Computed lattice parameter a, density of states near the Fermi level and formation energy, crystals of space group I4/mmm that contain carbon

Listed below are 7 crystals of space group I4/mmm that contain carbon with their lattice parameter a, density of states near the Fermi level and formation energy. All values were calculated with r2SCAN, using the unnamed code.

```
crystal	a (Å)	DOS within 0.2 eV of the Fermi level (states/eV per atom)	formation energy (eV/atom)
TiNb2CN2	3.094	0.335	-1.2114
ZrNb2CN2	3.194	0.378	-1.1489
ZrTi2C3	3.174	0.125	-0.9689
TiTa2C3	3.130	0.301	-0.8979
HfTa2C3	3.195	0.275	-0.8853
TiTa3C4	4.432	0.293	-0.8703
ZrTa2C3	3.211	0.287	-0.8452
```

The smallest lattice parameter a is that of TiNb2CN2, 3.094 Å. The largest is that of TiTa3C4, 4.432 Å. The lattice parameter a and the formation energy broadly rise together in this table. One exception: ZrNb2CN2 has a larger lattice parameter a than TiTa2C3, 3.194 Å against 3.130 Å, but a lower formation energy, −1.1489 eV/atom against −0.8979 eV/atom.